Calculated band gap and mean nearest-neighbour distance, crystals that contain calcium

We calculate band gap and mean nearest-neighbour distance for 18 crystals that contain calcium with LDA+U, running SIESTA, and list the results below. The column of mean atomic mass comes from the chemical formula alone.

```
crystal     structure  mean atomic mass (u)  band gap (eV)  mean nearest-neighbour distance (Å)
Ca3MnO4          C2/m                  29.9          2.409                               2.2860
CaZrPb2O6        P4mm                  64.2          1.006                               2.1362
CaHfPb2O6        P4mm                  72.9          1.048                               2.1314
SrCaTiSnO6       Pmmm                  39.0          2.947                               2.1084
BaCaTiO4         I4mm                  41.3          2.091                               2.0976
CaHf2PbO6        Pmm2                  70.0          3.245                               2.0916
CaTiPb2O6        P4mm                  59.8          0.875                               2.0761
SrCaTiPbO6        I-4                  47.9          1.591                               2.0731
Ca2TiPbO6        I4/m                  43.1          1.433                               2.0539
Ca3Ti2SnO9       Cmmm                  31.9          2.855                               2.0523
Ca3TiO5        I4/mcm                  27.6          2.757                               2.0476
Ca2TiSnO6        Amm2                  34.3          2.722                               2.0026
Ca2NiPtO6       P-3m1                  43.0          1.177                               1.9821
CaPbC2O6          R-3                  36.7          4.013                               1.5195
CaCdC2O6          R-3                  27.3          3.729                               1.4928
CaMnC2O6          R-3                  21.5          3.240                               1.4812
CaZnC2O6          R-3                  22.5          4.141                               1.4733
CaMgC2O6          R-3                  18.4          4.933                               1.4726
```

For the mean nearest-neighbour distance, Ca3MnO4 leads the table with 2.2860 Å, and CaMgC2O6 comes last with 1.4726 Å. The table shows the mean nearest-neighbour distance mostly following the mean atomic mass: higher mean atomic mass, larger mean nearest-neighbour distance. Compare SrCaTiPbO6 with Ca3MnO4: the mean atomic mass of SrCaTiPbO6 is higher (47.9 u against 29.9 u), and still its mean nearest-neighbour distance is smaller, at 2.0731 Å against 2.2860 Å. Replacing one element by the next heavier member of its group changes the mean nearest-neighbour distance without a consistent direction: CaTiPb2O6 2.0761 Å, CaZrPb2O6 2.1362 Å, CaHfPb2O6 2.1314 Å.